## Computed outward shift of the neighbours, defect formation energy and gap between filled and empty levels, point defects in crystals that contain aluminium

Below are 7 point defects in crystals that contain aluminium with their outward shift of the neighbours, defect formation energy and gap between filled and empty levels, all calculated with PBE using Quantum ESPRESSO 7.5.

```
crystal    crystal structure                                             defect  mean outward shift of neighbours (Å)  defect formation energy (eV)  gap between filled and empty levels (eV)
Al2O3                    R3m          O vacancy (site 2 of 3), cell of 34 atoms                                 -0.11                           1.5                                     3.071
Al2GaInO6                 R3  Ga-on-Al antisite (site 2 of 2), cell of 40 atoms                                  0.06                           3.0                                     2.913
Al2Ga3P5                 R3m  Ga-on-Al antisite (site 2 of 2), cell of 30 atoms                                  0.01                           0.4                                     1.606
Al6P5N                  P31m    N-on-P antisite (site 1 of 2), cell of 36 atoms                                 -0.33                          -0.4                                     1.522
ScAlBi2O6                 R3         O vacancy (next to 1 Al), cell of 29 atoms                                  0.21                           4.3                                     1.105
Al2SbP                 P-4m2                 Sb-on-P antisite, cell of 32 atoms                                  0.22                           0.8                                     0.709
AlIn3N4                  R3m  Al-on-In antisite (site 3 of 3), cell of 32 atoms                                 -0.20                          -2.7                                     0.107
```

The O vacancy in ScAlBi2O6 has the highest defect formation energy in the table, 4.3 eV. The Al-on-In antisite in AlIn3N4 has the lowest defect formation energy, -2.7 eV. As a tendency, the outward shift of the neighbours is larger where the defect formation energy is higher. The Ga-on-Al antisite in Al2GaInO6 and the Sb-on-P antisite in Al2SbP go against it. Although the defect formation energy of the Ga-on-Al antisite in Al2GaInO6 (3.0 eV) is higher than that of the Sb-on-P antisite in Al2SbP (0.8 eV), its outward shift of the neighbours (0.06 Å) is smaller than the 0.22 Å of the Sb-on-P antisite in Al2SbP. The 3 crystals that contain oxygen have a mean defect formation energy of 2.9 eV, the others one of -0.5 eV.